Volume per atom, band gap and density of crystals of space group P-4m2

This table gives volume per atom, band gap and density for 9 crystals of space group P-4m2. They were computed in VASP at the r2SCAN level.

```
crystal  volume per atom (Å³)  band gap (eV)  density (g/cm³)
AlGaBi2                 32.26           0.00            6.623
CdSb2C                  24.31           0.00            6.283
GaAl3N4                 10.66           3.82            4.025
Al2SbP                  24.68           0.96            3.477
GaCuSe2                 21.81           0.22            5.543
Ga2AsP                  21.46           1.57            4.746
GaBSb2                  23.19           0.00            5.801
GaInAs2                 25.53           0.28            5.437
Al2GaN3                 10.74           3.53            4.271
```

Splitting the table gives a mean band gap of 2.08 eV for the 4 crystals that contain aluminium and 0.41 eV for all others. Where the band gap is larger, the density is mostly lower. The tendency does not hold for Al2GaN3 and Al2SbP. Although the band gap of Al2GaN3, 3.53 eV, is larger than that of Al2SbP, 0.96 eV, its density of 4.271 g/cm³ is higher than the 3.477 g/cm³ of Al2SbP.